For 9 sheets that contain tellurium, the effective electron mass and band gap given here were calculated with LDA, using GPAW. The crystal structures had been relaxed with r2SCAN+D3(BJ) before these calculations were performed.

```
crystal              form  electron mass (mₑ)  band gap (eV)
BiSb3Te5Se       2 layers                0.09          0.416
BiSb5Te9     single layer                0.09          0.702
Bi3SbTe3Se3  single layer                0.10          0.783
BiSb5Te7Se2      2 layers                0.10          0.374
Sb6Te4Se4S   single layer                0.11          0.648
In4TeSeS2        2 layers                0.17          0.956
Ga4TeSeS2        2 layers                0.17          0.919
WTeSe            2 layers                0.36          0.824
W3MoTeS7     single layer                0.40          1.593
```

Averaged over the 5 crystals that contain antimony, the effective electron mass is 0.10 mₑ. For the others it is 0.28 mₑ. The band gap and the effective electron mass tend to increase together: where the band gap is larger, the effective electron mass is mostly larger too. One departure from this pattern concerns BiSb5Te9 and BiSb5Te7Se2. The band gap of BiSb5Te9 is larger (0.702 eV against 0.374 eV), while its effective electron mass is smaller (0.09 mₑ against 0.10 mₑ).